This table gathers calculated values of the formation energy and maximum zone-centre phonon frequency without LO shift for 16 crystals of four elements. All of them come from SevenNet-0 calculations run in SevenNet 0.13.0.

| crystal | structure | formation energy (eV/atom) | max. phonon at Γ, no LO shift (cm⁻¹) |
|---|---|---|---|
| Zn4Te2SeS | C2/m | -0.308 | 167.1 |
| TaWCN | P-6m2 | -0.340 | 604.3 |
| SrCaCu2Bi4 | P4mm | -0.375 | 142.2 |
| BaZrAl2O6 | R32 | -2.884 | 755.1 |
| NaTa2AgO6 | Amm2 | -2.344 | 833.2 |
| CaHfO2F2 | R3m | -3.581 | 651.7 |
| CuSbSO | R3m | -0.502 | 274.6 |
| TiNiWMo | F-43m | -0.222 | 191.6 |
| Sc2Al2GaSb5 | Imm2 | -0.279 | 278.8 |
| CdSi2GeO7 | C2 | -2.155 | 987.9 |
| Sr3Hf2SnO9 | P-3m1 | -3.022 | 805.5 |
| Ba3Y2O5F2 | I4/mmm | -3.301 | 643.9 |
| La3Fe4Ir4B6 | Fmm2 | -0.527 | 597.8 |
| CoNi2IrSi8 | Cm | -0.434 | 361.9 |
| TiSiSn2O8 | Cmm2 | -2.204 | 775.5 |
| Al2Ga5Sb4As3 | R3m | -0.242 | 315.4 |

Across the table, crystals with a higher formation energy mostly have a lower maximum zone-centre phonon frequency without LO shift, although the link is not strict. The tendency does not hold for CdSi2GeO7 and CaHfO2F2. Here the crystal with the higher formation energy is CdSi2GeO7 (-2.155 eV/atom against -3.581 eV/atom), but the maximum zone-centre phonon frequency without LO shift of CdSi2GeO7 (987.9 cm⁻¹) is higher than that of CaHfO2F2 (651.7 cm⁻¹). Another case that does not follow the tendency involves Al2Ga5Sb4As3 and SrCaCu2Bi4. The formation energy of Al2Ga5Sb4As3 is higher (-0.242 eV/atom against -0.375 eV/atom), but its maximum zone-centre phonon frequency without LO shift of 315.4 cm⁻¹ is higher than that of SrCaCu2Bi4, which is 142.2 cm⁻¹.